Consider the following 8 crystals that contain cobalt. Their maximum atomic spin moment and degree of spin polarisation near the Fermi level were calculated using GPAW 26.7.0 at the LDA level, and the results are given in the table. The crystal structures had been relaxed beforehand with PBEsol. We should add that the mean atomic mass comes from the formula of each crystal rather than from the calculations.

| crystal | structure | max. spin moment of an atom (μB) | degree of spin polarisation (%) | mean atomic mass (u) |
|---|---|---|---|---|
| Co2CuRu | C2/m | 0.701 | 7.50 | 71 |
| CoPdPtRu | Pmmm | 1.350 | 11.66 | 115 |
| Co3Ni2 | C2/m | 1.620 | 67.02 | 59 |
| Co4NiRh | P3m1 | 1.648 | 37.43 | 66 |
| Co7Rh3 | P3m1 | 1.685 | 13.92 | 72 |
| CoPt | WC type | 1.857 | 63.56 | 127 |
| FeCo2Pt | Pmmm | 2.486 | 38.89 | 92 |
| Fe5Co4Pd | P4/m | 2.604 | 69.20 | 62 |

The highest degree of spin polarisation near the Fermi level in the table belongs to Fe5Co4Pd, at 69.20 %, and the lowest to Co2CuRu, at 7.50 %. Crystals with a higher degree of spin polarisation near the Fermi level tend, on the whole, to have a larger maximum atomic spin moment as well. This does not hold for every pair. Although the degree of spin polarisation near the Fermi level of Co3Ni2 (67.02 %) is higher than that of Co7Rh3 (13.92 %), the maximum atomic spin moment of Co3Ni2 is smaller: 1.620 μB against 1.685 μB.